Data on substitution energy and maximum atomic spin moment for point defects in crystals that contain sulfur

Covered here: 10 point defects in crystals that contain sulfur, each with its substitution energy and maximum atomic spin moment as calculated by r2SCAN in the unnamed code.

```
crystal   crystal structure                             defect  substitution energy (eV)  max. spin moment of an atom (μB)
Rb2MnS2                Ibam         Bi-doped, cell of 30 atoms                       3.0                              4.23
CuInS2                I-42d         Fe-doped, cell of 32 atoms                       0.6                              3.62
ZnS             zinc blende         Cr-doped, cell of 32 atoms                       1.2                              3.48
In2SeS2              I4_1md          P-doped, cell of 40 atoms                       2.2                              0.46
MgS                  P6_3mc         Cu-doped, cell of 32 atoms                       3.7                              0.46
In2S3                  R-3c         As-doped, cell of 30 atoms                       2.3                              0.43
ZnGa2S4               P-42m         As-doped, cell of 28 atoms                       2.0                              0.41
MgHgS2                   Cm         Au-doped, cell of 32 atoms                       4.3                              0.26
Bi4Te3S3                  –  As-doped, sheet, cell of 20 atoms                       1.6                              0.24
Ga2SeS2              I4_1md         Sn-doped, cell of 30 atoms                       1.9                              0.22
```

Among all entries, Au-doped MgHgS2 shows the highest substitution energy (4.3 eV) and Fe-doped CuInS2 the lowest (0.6 eV). Here, maximum atomic spin moment and substitution energy show no consistent connection. Energies refer to neutral defects and to atoms exchanged with the pure elements.